On the Poisson's ratio, volume per atom, bulk modulus and density of crystals of two elements

We consider here 6 crystals of two elements, whose Poisson's ratio, volume per atom, bulk modulus and density were computed with r2SCAN+SOC in the unnamed code and are listed in the table that follows.

```
crystal,structure,Poisson's ratio,volume per atom (Å³),bulk modulus (GPa),density (g/cm³)
NbN,rock salt,0.33,10.729,325,8.274
RuSi,CsCl type,0.31,12.360,282,8.675
MoO3,ReO3 type,0.27,13.604,231,4.393
SnS,rock salt,0.26,24.444,59,5.121
SnSe,rock salt,0.25,27.176,53,6.039
SnTe,rock salt,0.22,32.290,44,6.333
```

The extremes of Poisson's ratio are found in NbN (0.33) and SnTe (0.22). Ordered by bulk modulus, the crystals stand in exactly the same sequence as when ordered by Poisson's ratio.